# Minimum direct gap and effective electron mass across crystals that contain silicon

For 8 crystals that contain silicon, minimum direct gap and effective electron mass were calculated with mBJ in VASP 6.6.1 and are tabulated below. The calculations use structures previously relaxed with r2SCAN. The mean atomic mass requires no calculation beyond the formula.

<table>
<tr><th>crystal</th><th>structure</th><th>minimum direct gap (eV)</th><th>electron mass (mₑ)</th><th>mean atomic mass (u)</th></tr>
<tr><td>Si7GeC8</td><td>F-43m</td><td>2.363</td><td>0.3</td><td>23</td></tr>
<tr><td>Al2Ga2SiO8</td><td>Cm</td><td>5.508</td><td>0.4</td><td>27</td></tr>
<tr><td>Si4SnC5</td><td>R3m</td><td>3.100</td><td>0.4</td><td>29</td></tr>
<tr><td>Zn4Si3GeN8</td><td>P-4</td><td>3.990</td><td>0.3</td><td>33</td></tr>
<tr><td>CsAlSiO4</td><td>P6_3</td><td>7.172</td><td>0.5</td><td>36</td></tr>
<tr><td>HfSi2O6</td><td>C222</td><td>7.917</td><td>5.0</td><td>37</td></tr>
<tr><td>HfSiGeO6</td><td>P2</td><td>7.343</td><td>1.3</td><td>42</td></tr>
<tr><td>TaIrSi</td><td>half-Heusler</td><td>1.638</td><td>0.3</td><td>134</td></tr>
</table>

Minimum direct gap and effective electron mass tend to increase together across the table. An exception is Zn4Si3GeN8: its minimum direct gap is larger than that of Si4SnC5 (3.990 eV against 3.100 eV), yet its effective electron mass is smaller (0.3 mₑ against 0.4 mₑ). Averaged over the 4 crystals that contain oxygen, the effective electron mass is 1.8 mₑ. The remaining crystals average 0.3 mₑ. These calculations leave open whether all crystals can be made, and some are known only on paper.